This table holds calculated band gap and electron affinity for 7 films with (100) faces that contain phosphorus. The method was PBE, run in GPAW.

```
crystal,crystal structure,film,band gap (eV),electron affinity (eV)
KLi2PS4(100),I-42m,13.0 Å,2.5,3.4
Li3PS4(100),I-42m,11.2 Å,2.2,3.6
Al3AsP2(100),I-4m2,3.9 Å,2.1,3.7
In2AsP(100),Pmn2_1,4.3 Å,1.7,3.6
Al2Ga3AsP4(100),Imm2,7.9 Å,1.4,4.0
Al3Sb2P(100),I-4m2,4.2 Å,1.2,3.8
Al2AsP(100),P-4m2,9.9 Å,0.8,4.6
```

The electron affinity ranges from 3.4 eV for KLi2PS4(100) to 4.6 eV for Al2AsP(100). Crystals with a larger electron affinity tend to have a smaller band gap. The rule is not strict. Al3AsP2(100) is an exception. Its electron affinity is larger than that of In2AsP(100) (3.7 eV against 3.6 eV). Yet its band gap is larger: 2.1 eV against 1.7 eV. Take the averages. The 4 crystals that contain aluminium come to 4.0 eV in electron affinity, and the rest to 3.5 eV.